**Films with (110) faces: calculated ionisation energy and minimum direct gap**

Calculated values of ionisation energy and minimum direct gap are given below for 14 films with (110) faces. All were obtained with r2SCAN in GPAW. Structures relaxed previously with PBEsol were used for these calculations.

| crystal | crystal structure | film | ionisation energy (eV) | minimum direct gap (eV) |
|---|---|---|---|---|
| LuNbO4(110) | I4_1/amd | 5.0 Å | 7.7 | 4.3 |
| LiAlH4(110) | P-43m | 11.3 Å | 7.5 | 4.4 |
| GaN(110) | zinc blende | 7.9 Å | 6.0 | 2.2 |
| NaI(110) | rock salt | 11.3 Å | 5.8 | 3.9 |
| RbBr(110) | rock salt | 9.7 Å | 5.8 | 4.6 |
| BP(110) | zinc blende | 19.2 Å | 5.7 | 1.7 |
| GaAs(110) | zinc blende | 6.0 Å | 5.2 | 1.1 |
| CsI(110) | CsCl type | 6.4 Å | 5.2 | 4.2 |
| InAs(110) | zinc blende | 8.6 Å | 5.2 | 1.2 |
| Si3Ge(110) | Pmn2_1 | 10.4 Å, H-capped | 5.1 | 1.8 |
| PbTe(110) | rock salt | 9.1 Å | 4.8 | 1.2 |
| TiC(110) | zinc blende | 6.7 Å | 3.9 | 0.8 |
| RbH(110) | rock salt | 12.6 Å | 3.3 | 3.2 |
| HfC(110) | zinc blende | 8.8 Å | 3.1 | 0.5 |

Of the crystals listed, RbBr(110) has the largest minimum direct gap, at 4.6 eV, and HfC(110) the smallest, at 0.5 eV. A higher ionisation energy mostly goes with a larger minimum direct gap. One departure from this is found for GaAs(110) compared with RbH(110). The ionisation energy is higher for GaAs(110) (5.2 eV against 3.3 eV), but the minimum direct gap is smaller (1.1 eV against 3.2 eV). A similar ionisation energy does not imply a similar minimum direct gap: RbBr(110) and BP(110), with 5.8 eV and 5.7 eV, have a minimum direct gap of 4.6 eV and 1.7 eV, respectively.